### Crystals of space group Pm: formation energy and density

The table lists the formation energy and density of 18 crystals of space group Pm, all calculated with PBE in CP2K.

```
crystal      formation energy (eV/atom)  density (g/cm³)
NbCo3Ru3Mo                      -0.0672           10.440
Si3Ge3Sn2                        0.1237            4.381
ZrTi2NiSi4                      -0.5691            4.951
AlGaIn3Sb5                      -0.1336            5.100
NiPd2IrSi4                      -0.5424            8.393
TiNb2MoS8                       -0.8852            4.217
SiGe2Sn                          0.0755            4.705
BiSb3Te4Se2                     -0.1875            6.128
Cd3HgPd3Sn                      -0.2298           10.415
Ni3PdSi2Ge2                     -0.3710            7.270
NiPtRu6Si4                      -0.4034           10.133
PdPt3Si4                        -0.6135           10.891
ZrHf3Si2N2                      -1.1517            9.803
MoSnO5                          -1.5012            4.997
Co2Pt2Si3Ge                     -0.5189            9.906
Cs2Y2S3O                        -2.0275            4.195
Ga5InAs4P2                      -0.3441            4.790
In3Ag3BiSb                       0.0498            8.053
```

Of all entries, PdPt3Si4 shows the highest density (10.891 g/cm³), while Cs2Y2S3O shows the lowest (4.195 g/cm³). In this set, the formation energy does not follow the density in any recognizable way. The 3 crystals that contain platinum have a mean density of 10.310 g/cm³, the others one of 6.523 g/cm³.